What follows is a table of 14 crystals that contain osmium. The Poisson's ratio, mean nearest-neighbour distance and density in it were calculated at the PET-MAD-S 1.6 level with UPET.

```
crystal	Poisson's ratio	mean nearest-neighbour distance (Å)	density (g/cm³)
LaYMgOs (F-43m)	0.3512	3.13	7.816
LuYAuOs (F-43m)	0.3470	2.99	13.141
LuYCuOs (F-43m)	0.3406	2.93	11.141
HfOs (CsCl type)	0.2689	2.81	17.914
LaOs4Bi12 (Im-3)	0.2801	2.78	12.296
Ta4Ru3Os (C2)	0.3048	2.69	15.880
Al4RuOs (Pmc2_1)	0.2449	2.58	7.934
OsSi (CsCl type)	0.2704	2.54	14.400
Cd3Os4Si3 (C2/m)	0.3164	2.52	13.101
OsAs2 (Pnnm)	0.1761	2.46	10.926
RuOsAs4 (P2/m)	0.1885	2.46	9.560
OsSbP (Pmn2_1)	0.1871	2.45	10.401
Li3Os4Si3 (C2/m)	0.2870	2.42	11.852
OsS2 (Pa-3)	0.1949	2.28	9.412
```

As a rough rule, crystals with a higher Poisson's ratio here also tend to have a larger mean nearest-neighbour distance, though not in every case. Compare Cd3Os4Si3 with HfOs. Although Cd3Os4Si3 has the higher Poisson's ratio, 0.3164 against 0.2689, its mean nearest-neighbour distance of 2.52 Å is smaller than that of HfOs, 2.81 Å. The Poisson's ratio ranges from 0.1761 for OsAs2 up to 0.3512 for LaYMgOs. The 3 crystals that contain yttrium have a mean Poisson's ratio of 0.3463, and the rest have a mean of 0.2472.